The density and volume per atom of crystals of two elements

For this report I calculated the density and volume per atom of 7 crystals of two elements, using PBEsol+D4 in VASP 6.6.1, and the results are gathered in the table below. The mean atomic mass in the table is not a calculated result, as it follows directly from the chemical formula.

```
crystal,structure,density (g/cm³),volume per atom (Å³),mean atomic mass (u)
MgB2,cubic Laves,2.95,8.62,15
TiO2,P4_2/mnm,4.32,10.24,27
Cu3Au,Cu3Au type,12.82,12.55,97
MoSi2,P6_222,6.46,13.03,51
TaTe,CsCl type,13.48,19.00,154
NaI,rock salt,3.88,32.04,75
PbTe,rock salt,8.53,32.60,167
```

Crystals whose mean atomic mass is higher mostly turn out to have a larger volume per atom as well. Cu3Au and MoSi2 are a case where the tendency fails, since Cu3Au has the higher mean atomic mass (97 u compared with 51 u) but a volume per atom that is smaller (12.55 Å³ compared with 13.03 Å³). The volume per atom ranges from 8.62 Å³ for MgB2 up to 32.60 Å³ for PbTe.